### Calculated minimum direct gap and electron affinity of films with (010) faces

The table below lists the minimum direct gap and electron affinity of 12 films with (010) faces, calculated at the r2SCAN level with GPAW 26.7.0. The crystal structures used in these calculations had previously been relaxed at the PBEsol level.

```json
[
  {"crystal": "InTlI2(010)", "crystal structure": "–", "film": "12 Å, Tl at the surface", "minimum direct gap (eV)": 1.8, "electron affinity (eV)": 2.64},
  {"crystal": "Cu2BrCl(010)", "crystal structure": "Pmc2_1", "film": "19.9 Å", "minimum direct gap (eV)": 1.2, "electron affinity (eV)": 3.99},
  {"crystal": "AlGa2As3(010)", "crystal structure": "Imm2", "film": "18.1 Å", "minimum direct gap (eV)": 1.7, "electron affinity (eV)": 4.20},
  {"crystal": "Si3GeBr(010)", "crystal structure": "–", "film": "13 Å, H-capped, Br at the surface", "minimum direct gap (eV)": 0.8, "electron affinity (eV)": 4.82},
  {"crystal": "Ga4InAs2P3(010)", "crystal structure": "Cm", "film": "7.9 Å", "minimum direct gap (eV)": 1.7, "electron affinity (eV)": 4.00},
  {"crystal": "YSc2N3(010)", "crystal structure": "Immm", "film": "6.9 Å", "minimum direct gap (eV)": 0.6, "electron affinity (eV)": 2.88},
  {"crystal": "CaAgSb(010)", "crystal structure": "Pnma", "film": "9.1 Å", "minimum direct gap (eV)": 0.7, "electron affinity (eV)": 3.14},
  {"crystal": "RbInBr4(010)", "crystal structure": "P2_1/c", "film": "3.6 Å", "minimum direct gap (eV)": 3.0, "electron affinity (eV)": 3.75},
  {"crystal": "Si5Ge(010)", "crystal structure": "Imm2", "film": "5.8 Å, H-capped", "minimum direct gap (eV)": 1.7, "electron affinity (eV)": 3.16},
  {"crystal": "Si3Ge(010)", "crystal structure": "Imm2", "film": "12.8 Å, H-capped", "minimum direct gap (eV)": 0.9, "electron affinity (eV)": 3.78},
  {"crystal": "GeSnO4(010)", "crystal structure": "Cmmm", "film": "16.4 Å", "minimum direct gap (eV)": 1.4, "electron affinity (eV)": 6.31},
  {"crystal": "LiC(010)", "crystal structure": "Immm", "film": "21.7 Å", "minimum direct gap (eV)": 3.1, "electron affinity (eV)": 3.43}
]
```

The minimum direct gap does not follow the electron affinity in any evident way across this set. The electron affinity ranges from 2.64 eV for InTlI2(010) to 6.31 eV for GeSnO4(010).